### Point defects in crystals that contain hafnium, calculated maximum shift of a host atom and outward shift of the neighbours

For 13 point defects in crystals that contain hafnium, the maximum shift of a host atom and outward shift of the neighbours were calculated at the r2SCAN level in the unnamed code. The results are tabulated below.

```
crystal	crystal structure	defect	max. shift of a host atom (Å)	mean outward shift of neighbours (Å)
ZrHf	WC type	Hf-on-Zr antisite, cell of 36 atoms	0.012	0.0
ZrHfO4	Pmmn	Zr-on-Hf antisite, cell of 48 atoms	0.013	0.0
Zr2HfSiO8	Cmmm	Zr-on-Hf antisite, cell of 48 atoms	0.018	0.0
Zr2Hf3N5	R-3m	N vacancy (next to 6 Zr), cell of 29 atoms	0.052	0.0
Zr2Hf2NbN5	R3m	N vacancy (next to 3 Nb and 3 Zr), cell of 39 atoms	0.092	0.0
HfP	P6_3/mmc	P-on-Hf antisite, cell of 32 atoms	0.098	0.0
Hf5C3N2	R-3m	C vacancy (site 2 of 2), cell of 29 atoms	0.102	0.1
HfTi3CN3	R3m	Hf vacancy, cell of 31 atoms	0.102	0.1
Hf2Pd	antifluorite	Pd vacancy, cell of 23 atoms	0.107	-0.1
HfTi3Si8	C222	Ti-on-Si antisite (next to 2 Hf, 9 Si and 3 Ti), cell of 36 atoms	0.146	0.0
HfPdBi	I4mm	Bi-on-Hf antisite, cell of 27 atoms	0.291	0.3
Hf2SeS3	–	S vacancy (site 1 of 3), sheet, cell of 35 atoms	0.402	0.4
HfSnTe4	Imma	Hf vacancy, cell of 23 atoms	1.742	-0.1
```

The largest maximum shift of a host atom in the table belonged to the Hf vacancy in HfSnTe4, at 1.742 Å, and the smallest to the Hf-on-Zr antisite in ZrHf, at 0.012 Å. No clear relation between the outward shift of the neighbours and the maximum shift of a host atom was found in this table.